For 16 crystals that contain selenium, we calculated the mean nearest-neighbour distance, longitudinal speed of sound and elastic constant C11 with PET-MAD-S 1.6, using UPET. The results are collected in the table.

```
crystal        structure  mean nearest-neighbour distance (Å)  longitudinal speed of sound (km/s)  C11 (GPa)
Mg2Zn2HgSe5        I-4m2                                2.520                                3.97      85.05
Zn2CdTe2Se          P3m1                                2.590                                3.58      72.87
MgCuSe2             P3m1                                2.439                                4.08      70.82
Cd5HgTe4Se2         P3m1                                2.750                                3.02      54.95
Zn5Te4Se             I-4                                2.559                                3.84      76.70
CdSe         zinc blende                                2.657                                3.52      59.84
Mg5TeSe4           I-4m2                                2.606                                4.47      72.86
CdCu2SiSe4           I-4                                2.381                                4.18      82.01
Hg5Te3Se2            R3m                                2.748                                2.65      60.18
Be2Cd3Se4S         I-4m2                                2.433                                4.24      94.74
Sr3GeSe4           Pm-3m                                3.076                                4.38     113.31
Zn2Cd2Te3Se          R3m                                2.626                                3.48      71.85
GaCuSeS              P-4                                2.333                                4.73      95.58
GaSe           rock salt                                2.730                                4.05      98.71
MgCdTeSe            P3m1                                2.656                                3.55      58.21
Mg3ZnSe4            R-3m                                2.710                                5.02     122.32
```

With 122.32 GPa, the elastic constant C11 of Mg3ZnSe4 is the highest in this table. The elastic constant C11 of Cd5HgTe4Se2, 54.95 GPa, is the lowest. If you compare the longitudinal speed of sound and the elastic constant C11 column, you will see that a higher longitudinal speed of sound mostly goes with a higher elastic constant C11. Mg5TeSe4 and GaSe go against this tendency. The longitudinal speed of sound is 4.47 km/s for Mg5TeSe4 and 4.05 km/s for GaSe, so it is higher for Mg5TeSe4, but the elastic constant C11 of Mg5TeSe4 is lower: 72.86 GPa compared with 98.71 GPa. These calculations cannot decide whether each crystal can be made in practice, and a few of them exist only on paper.